## Calculated density and mean nearest-neighbour distance for crystals that contain niobium

This table collects 10 crystals that contain niobium. Their density and mean nearest-neighbour distance were calculated with UPET at the PET-MAD-S 1.6 level. No calculation was needed for the mean atomic mass, because it is set by the formula of each crystal. Calculations of this kind do not show whether all of these crystals can actually be made, and some of them exist only on paper.

| crystal | structure | mean atomic mass (u) | density (g/cm³) | mean nearest-neighbour distance (Å) |
|---|---|---|---|---|
| NbRu2 | I4/mmm | 98.35 | 10.8 | 2.6555 |
| TaNbAsP | Pc | 94.94 | 9.5 | 2.5614 |
| Nb2Mo | P-3m1 | 93.92 | 9.0 | 2.8039 |
| TaNb3As3P | P1 | 89.43 | 8.7 | 2.5778 |
| TaNb3AsP3 | Cm | 78.44 | 8.0 | 2.5447 |
| Ta2NbWO8 | P-1 | 63.89 | 9.2 | 1.9945 |
| Zr2HfNbN4 | Cmmm | 63.73 | 9.0 | 2.2556 |
| NbMo3N4 | C2/m | 54.60 | 8.9 | 2.1697 |
| NbSi3Ge2C2 | P3m1 | 43.31 | 4.4 | 2.0529 |
| TiNbN2 | Pmm2 | 42.20 | 6.8 | 2.1810 |

The mean nearest-neighbour distance spans from 1.9945 Å for Ta2NbWO8 up to 2.8039 Å for Nb2Mo. On the whole, mean atomic mass and mean nearest-neighbour distance rise together here: a higher mean atomic mass usually comes with a larger mean nearest-neighbour distance. The trend does not hold for Ta2NbWO8 and TiNbN2. Ta2NbWO8 has a higher mean atomic mass than TiNbN2 (63.89 u and 42.20 u). Its mean nearest-neighbour distance of 1.9945 Å is still smaller than the 2.1810 Å of TiNbN2.